Computed band gap and mean nearest-neighbour distance of sheets that contain oxygen

Calculated with r2SCAN+D3(BJ) in VASP, the band gap and mean nearest-neighbour distance of 10 sheets that contain oxygen are collected in the table below.

| crystal | form | band gap (eV) | mean nearest-neighbour distance (Å) |
|---|---|---|---|
| Hg4TeSO8 | single layer | 2.7 | 1.81 |
| CuO2 | 4 layers | 0.0 | 1.92 |
| GaInO2 | single layer | 1.3 | 2.02 |
| ZnSn3O4 | single layer | 2.9 | 2.08 |
| Sn3SeS2O3 | single layer | 2.2 | 2.25 |
| CdSn5O6 | single layer | 1.8 | 2.16 |
| CuSnO2 | 2 layers | 0.0 | 2.00 |
| IrO2 | parallel, O over O | 0.0 | 2.02 |
| In2O | parallel, In over O | 0.0 | 2.41 |
| Si3GeC2O4 | single layer | 2.8 | 1.72 |

No clear relation between mean nearest-neighbour distance and band gap can be seen in this table. A similar mean nearest-neighbour distance does not imply a similar band gap: GaInO2 and CuSnO2 have 2.02 Å and 2.00 Å, but 1.3 eV and 0.0 eV.